The table lists densities of states near the Fermi level for 9 crystals of four elements, calculated with r2SCAN in Quantum ESPRESSO. Structure relaxation precedes these calculations and uses PBEsol. Mean atomic masses come from the chemical formulas, not from the calculations.

```
crystal      structure  mean atomic mass (u)  DOS within 0.2 eV of the Fermi level (states/eV per atom)
MnFe5Co2Ni2     P4/mmm                  56.9                                                      0.791
NbMoBr2N2        P-6m2                  62.8                                                      0.777
NbWBr2N2         P-6m2                  77.4                                                      0.693
TiV2WSi4          Pmm2                  55.7                                                      0.436
HfTiWN3           P3m1                  75.4                                                      0.432
TiNb2VSi4         Pmm2                  49.6                                                      0.425
Hf2TiTaN4         Cmmm                  80.2                                                      0.382
CoNiRuSi6         P3m1                  43.0                                                      0.327
Nb4WCN4           P3m1                  62.4                                                      0.207
```

In this set, mean atomic masses do not follow densities of states near the Fermi level in any clear way. The highest density of states near the Fermi level belongs to MnFe5Co2Ni2 (0.791 states/eV per atom), the lowest to Nb4WCN4 (0.207 states/eV per atom). The crystals TiV2WSi4 and HfTiWN3 have nearly the same density of states near the Fermi level, 0.436 states/eV per atom and 0.432 states/eV per atom, but clearly different mean atomic masses, 55.7 u and 75.4 u.